**Work function, mean nearest-neighbour distance and surface energy in a set of films that contain titanium**

We used CP2K with PBE to calculate the work function, mean nearest-neighbour distance and surface energy of 8 films that contain titanium. The table shows what came out.

| crystal | crystal structure | film | work function (eV) | mean nearest-neighbour distance (Å) | surface energy (J/m²) |
|---|---|---|---|---|---|
| TiIrO4(010) | P2_1/c | 9.7 Å | 6.20 | 1.911 | 1.260 |
| TiN(001) | rock salt | 6.4 Å | 2.96 | 2.062 | 1.276 |
| LuTiN2(110) | P4/mmm | 4.5 Å | 1.91 | 2.112 | 1.067 |
| Ti2NbCN2(001) | Immm | 18.3 Å | 3.14 | 2.121 | 2.403 |
| TiRh2W(110) | P4/mmm | 3.9 Å | 4.23 | 2.541 | 2.300 |
| TiSi(100) | Cmmm | 3.6 Å | 3.73 | 2.675 | 1.665 |
| TiMo(010) | Cmmm | 9.3 Å | 4.49 | 2.683 | 2.155 |
| TiW2(001) | Fmmm | 20.0 Å | 5.16 | 2.708 | 3.042 |

Of all the crystals in the table, TiW2(001) has the largest mean nearest-neighbour distance (2.708 Å) and TiIrO4(010) the smallest (1.911 Å). When we compare the mean nearest-neighbour distance with the surface energy, we see that a larger mean nearest-neighbour distance usually comes with a higher surface energy. One case that goes against this is TiSi(100) compared with Ti2NbCN2(001). With a mean nearest-neighbour distance of 2.675 Å against 2.121 Å, TiSi(100) has the larger mean nearest-neighbour distance, but its surface energy of 1.665 J/m² is lower than the 2.403 J/m² of Ti2NbCN2(001). TiMo(010) (2.683 Å) and TiW2(001) (2.708 Å) hardly differ in mean nearest-neighbour distance. Their surface energies, however, are 2.155 J/m² and 3.042 J/m².